**Band gap and formation energy of crystals of space group P1 that contain antimony**

Listed below are 14 crystals of space group P1 that contain antimony with their band gap and formation energy, as obtained from PBEsol calculations in GPAW. The column for the mean atomic mass is derived from the chemical formula of each crystal.

<table>
<tr><th>crystal</th><th>band gap (eV)</th><th>mean atomic mass (u)</th><th>formation energy (eV/atom)</th></tr>
<tr><td>MnReSb8</td><td>0.00</td><td>122</td><td>0.1442</td></tr>
<tr><td>Ge2BiSbTe5</td><td>0.00</td><td>124</td><td>-0.0821</td></tr>
<tr><td>AlGa2In2Sb5</td><td>0.15</td><td>100</td><td>-0.1092</td></tr>
<tr><td>In2SbAs</td><td>0.00</td><td>107</td><td>-0.1323</td></tr>
<tr><td>Cu3SbS4</td><td>0.00</td><td>55</td><td>-0.2196</td></tr>
<tr><td>Al10Sb5As4P</td><td>0.97</td><td>60</td><td>-0.2644</td></tr>
<tr><td>Al2GaInSbAs3</td><td>0.58</td><td>73</td><td>-0.2672</td></tr>
<tr><td>KCrSbAsS7</td><td>0.40</td><td>47</td><td>-0.3835</td></tr>
<tr><td>Al5SbAs2P2</td><td>1.15</td><td>47</td><td>-0.4055</td></tr>
<tr><td>Li2Sb2Se3S</td><td>0.00</td><td>66</td><td>-0.6714</td></tr>
<tr><td>Li6Sb2Se5S</td><td>1.70</td><td>51</td><td>-0.8562</td></tr>
<tr><td>Li6Sb2Se3S3</td><td>1.82</td><td>44</td><td>-0.8871</td></tr>
<tr><td>Li6Sb2SeS5</td><td>1.94</td><td>37</td><td>-0.9221</td></tr>
<tr><td>Ta2SbAsO8</td><td>2.34</td><td>57</td><td>-2.1607</td></tr>
</table>

When the table is divided into the 4 crystals that contain selenium and the rest, mean values of the band gap of 1.36 eV and 0.56 eV are found. The formation energy and the band gap largely run in opposite directions: the larger the band gap, the lower the formation energy in most cases. An exception to this tendency is Al10Sb5As4P: its band gap is larger than that of Li2Sb2Se3S (0.97 eV against 0.00 eV), yet its formation energy is higher (-0.2644 eV/atom against -0.6714 eV/atom). An additional exception is observed when AlGa2In2Sb5 is compared with Cu3SbS4. The band gap of AlGa2In2Sb5 is larger (0.15 eV against 0.00 eV), whereas its formation energy (-0.1092 eV/atom) is higher than that of Cu3SbS4 (-0.2196 eV/atom). Band gaps calculated with PBEsol are usually smaller than measured ones.